Point defects in crystals that contain magnesium, gap between filled and empty levels and maximum shift of a host atom from calculation

We report calculated gap between filled and empty levels and maximum shift of a host atom for 9 point defects in crystals that contain magnesium. Calculations used PBE in Quantum ESPRESSO 7.5.

```
crystal     crystal structure                                                                                       defect  gap between filled and empty levels (eV)  max. shift of a host atom (Å)
MgZnO2                    R3m  O vacancy (next to 1 Mg and 3 Zn), +3% biaxial strain in the (0001) plane, cell of 27 atoms                                      1.64                          0.122
MgHgS2                    R3m                                          S vacancy (next to 3 Hg and 1 Mg), cell of 27 atoms                                      1.32                          0.637
MgZn4O5                   R3m                                                    O vacancy (site 4 of 5), cell of 29 atoms                                      1.16                          0.261
MgZnCd2Te4                I-4                                                          Cd-on-Zn antisite, cell of 32 atoms                                      1.11                          0.148
MgZn5O6                  P3m1                                            Mg-on-Zn antisite (site 5 of 5), cell of 36 atoms                                      1.09                          0.017
MgZnF4                   Cmmm   F vacancy (next to 2 Mg and 1 Zn), −2% biaxial strain in the (001) plane, cell of 23 atoms                                      0.15                          0.459
MgHfTa2O8                  C2                                                            Hf interstitial, cell of 25 atoms                                      0.05                          0.401
MgCr2O4                spinel                                                          Cr-on-Mg antisite, cell of 28 atoms                                      0.00                          0.029
Y2MgTe4                 P-6m2                                                           Y-on-Mg antisite, cell of 28 atoms                                      0.00                          0.218
```

No clear relation between maximum shift of a host atom and gap between filled and empty levels is apparent in this set.